For 8 crystals that contain silicon, I calculated the effective electron mass and formation energy with PBE in CP2K, and the results are in the table below.

| crystal | structure | electron mass (mₑ) | formation energy (eV/atom) |
|---|---|---|---|
| ZnHgSiTe4 | I-4 | 0.1 | -0.20 |
| HfSiGe2O8 | Pmmm | 0.3 | -2.15 |
| Si2GeSnO8 | Pm | 0.3 | -1.88 |
| ZnSiN2 | Pna2_1 | 0.4 | -0.78 |
| Mg4HfSiO8 | C2/m | 0.4 | -2.78 |
| LaAlSi2O7 | C2/m | 0.5 | -2.94 |
| HfSiSn2O8 | C2 | 0.8 | -2.04 |
| SiSnSe4 | I-4 | 0.8 | -0.37 |

On average, the effective electron mass is 0.6 mₑ for the 3 crystals that contain tin and 0.3 mₑ for the others. No clear link shows up between the effective electron mass and the formation energy in this set.